This table covers 6 sheets that contain selenium. For each, it gives the layer spacing, electron affinity, ionisation energy and interlayer binding energy, calculated with PBE+D3(BJ) in GPAW.

```
crystal,form,layer spacing (Å),electron affinity (eV),ionisation energy (eV),binding energy of the two layers (J/m²)
MoSe2,"turned 180°, Se over a hollow",6.434,3.905,5.07,0.492
WSe2,"turned 180°, Se over a hollow",6.497,3.600,4.97,0.507
GaSe,"turned 180°, Se over Ga",8.006,3.964,5.49,0.290
GaInSeS,"parallel, Se over a hollow",8.028,4.664,5.84,0.294
Bi2Se2S,"parallel, Se over S",9.412,5.062,5.58,0.385
Bi2Se3,"parallel, Se over a deeper Se",9.533,5.065,5.55,0.395
```

Interlayer binding energy and ionisation energy mostly run in opposite directions. A higher interlayer binding energy usually comes with a lower ionisation energy. Compare Bi2Se2S with GaSe. The interlayer binding energy of Bi2Se2S is higher, at 0.385 J/m² against 0.290 J/m². But its ionisation energy is higher, at 5.58 eV against 5.49 eV. The interlayer binding energy is highest for WSe2, at 0.507 J/m², and lowest for GaSe, at 0.290 J/m².